### Table of minimum direct gaps for crystals of space group C2/m

The following table holds results for 10 crystals of space group C2/m, namely their minimum direct gaps. These were computed with PBE+D3(BJ) in CP2K. The crystal structures used here were relaxed beforehand with PBEsol. Unlike the other columns, the mean atomic mass needs no calculation, since it is fixed by the formula alone.

| crystal | minimum direct gap (eV) | mean atomic mass (u) |
|---|---|---|
| Mg2ZnO3 | 3.41 | 27.0 |
| Zn2As2O7 | 2.27 | 35.7 |
| Hg6Si2O7 | 1.61 | 91.4 |
| LiCu7O4 | 0.91 | 43.0 |
| Mg3CdO4 | 2.72 | 31.2 |
| Ca2As2O7 | 3.48 | 31.1 |
| Al2O3 | 4.95 | 20.4 |
| Mg2Sn3O8 | 2.36 | 41.0 |
| Mg3ZnO4 | 3.66 | 25.3 |
| TlCu7O4 | 0.49 | 59.4 |

As a general tendency, the mean atomic mass and the minimum direct gap move in opposite directions: crystals whose mean atomic mass is higher usually have a smaller minimum direct gap. LiCu7O4 and Hg6Si2O7 are one counterexample. The mean atomic mass of Hg6Si2O7 (91.4 u) is higher than that of LiCu7O4 (43.0 u), but the minimum direct gap of Hg6Si2O7 (1.61 eV) is larger than that of LiCu7O4 (0.91 eV). At 4.95 eV, the minimum direct gap of Al2O3 is the largest in this set, while TlCu7O4 has the smallest minimum direct gap, 0.49 eV.